The table lists the surface energy and mean nearest-neighbour distance of 8 films with (001) faces, calculated with PBEsol in Quantum ESPRESSO 7.5.

```
crystal         crystal structure    film  surface energy (J/m²)  mean nearest-neighbour distance (Å)
Zr2HfN3(001)               I4/mmm  20.4 Å                    1.7                                2.232
Zr2N(001)                  rutile   4.9 Å                    2.4                                2.118
CdS2(001)                    Pa-3   9.4 Å                    0.3                                2.265
HfC(001)                rock salt  11.6 Å                    2.0                                2.262
NbC(001)                rock salt   8.9 Å                    1.7                                2.130
Co2GeSeS2(001)               P2_1   5.5 Å                    0.9                                2.189
IrO2(001)                  rutile   6.3 Å                    2.6                                1.905
Al3Ru2(001)                I4/mmm  14.3 Å                    1.5                                2.518
```

The surface energy and the mean nearest-neighbour distance broadly run in opposite directions: crystals with a higher surface energy generally have a smaller mean nearest-neighbour distance. For HfC(001) and Co2GeSeS2(001) the order is different: HfC(001) has the higher surface energy (2.0 J/m² versus 0.9 J/m²), while its mean nearest-neighbour distance (2.262 Å) is larger than that of Co2GeSeS2(001) (2.189 Å). Of all the entries, Al3Ru2(001) has the largest mean nearest-neighbour distance, at 2.518 Å. The smallest mean nearest-neighbour distance, 1.905 Å, is found for IrO2(001).